The following values are calculated, not measured: minimum direct gaps for 12 crystals of three elements, obtained with MS2 in GPAW. The geometries used here come from an earlier relaxation with rev-vdW-DF2. The mean atomic mass is not a result of the calculations. It follows directly from the formula.

```
crystal            minimum direct gap (eV)  mean atomic mass (u)
MoTeSe (P3m1)                        0.709                   101
Ge2Sb2S5 (P-3m1)                     0.433                    61
GeSnO2 (Pmc2_1)                      1.698                    56
Sc2Ge2Te5 (P-3m1)                    0.753                    97
Sn2SeS3 (P3m1)                       1.378                    69
GeBi4Te7 (P-3m1)                     0.424                   150
MgSnS2 (P4mm)                        1.366                    52
MnPS3 (C2/m)                         1.722                    36
Sc4GeTe7 (P-3m1)                     1.167                    95
Zr2SeS3 (P3m1)                       1.302                    60
Ga2PCl (P-6m2)                       1.000                    51
In2PCl (P-6m2)                       0.708                    74
```

The largest minimum direct gap in the table belongs to MnPS3 (1.722 eV), and the smallest to GeBi4Te7 (0.424 eV). As a rule, though not without exceptions, a larger minimum direct gap goes together with a lower mean atomic mass in this table. An exception is Sn2SeS3: its minimum direct gap (1.378 eV) is larger than that of Ga2PCl (1.000 eV), yet its mean atomic mass (69 u) is higher than that of Ga2PCl (51 u).